# Calculated work function and density of states near the Fermi level for films with (11-20) faces that contain silver

Listed below are 16 films with (11-20) faces that contain silver together with their work function and density of states near the Fermi level, each obtained from a PBEsol calculation in VASP.

```
crystal            crystal structure                     film  work function (eV)  DOS within 0.2 eV of the Fermi level (states/eV per atom)
InCuAgSn(11-20)                 P3m1                    8.5 Å               4.289                                                       0.34
Ba2Ag2CS(11-20)                P-6m2                    8.5 Å               3.185                                                       0.56
CrAgTe2(11-20)                 P-3m1                    4.2 Å               4.760                                                       0.51
Al3Ag(11-20)                       –  10 Å, Ag at the surface               4.179                                                       0.44
InAgSn(11-20)                   P3m1                    8.7 Å               4.197                                                       0.35
In2AgAuO4(11-20)               P-6m2                    8.2 Å               4.612                                                       0.09
CoAg2Sn2(11-20)                P-6m2                    8.8 Å               4.486                                                       0.64
Sr2AgPtAs2(11-20)              P-6m2                    6.5 Å               3.840                                                       0.75
Al2NiAg(11-20)                  R-3m                    4.2 Å               4.458                                                       0.70
AgSbTe2(11-20)                  R-3m                    6.4 Å               4.614                                                       0.44
CoCu2Ag(11-20)                 P-6m2                    7.8 Å               4.406                                                       0.74
Ag2O(11-20)                CdI2 type                    6.2 Å               4.990                                                       0.79
Ag(11-20)                        hcp                    8.6 Å               4.305                                                       0.27
AgAu2Sn(11-20)                 P-6m2                    8.4 Å               4.272                                                       0.26
Ag2F(11-20)                CdI2 type                    4.4 Å               4.476                                                       0.23
Li4InAg2Bi(11-20)                R3m                    9.3 Å               3.919                                                       0.36
```

At 0.79 states/eV per atom, the density of states near the Fermi level of Ag2O(11-20) exceeds that of every other entry, and at 0.09 states/eV per atom, the density of states near the Fermi level of In2AgAuO4(11-20) is below all the rest. No clear relationship between the work function and the density of states near the Fermi level emerges from this table.

In2AgAuO4(11-20) and AgSbTe2(11-20) are practically level in work function, with 4.612 eV and 4.614 eV, yet their density of states near the Fermi level differs clearly, being 0.09 states/eV per atom for the former and 0.44 states/eV per atom for the latter. Splitting the table, the 4 entries that contain indium average 0.28 states/eV per atom in density of states near the Fermi level, compared with 0.53 states/eV per atom for the others.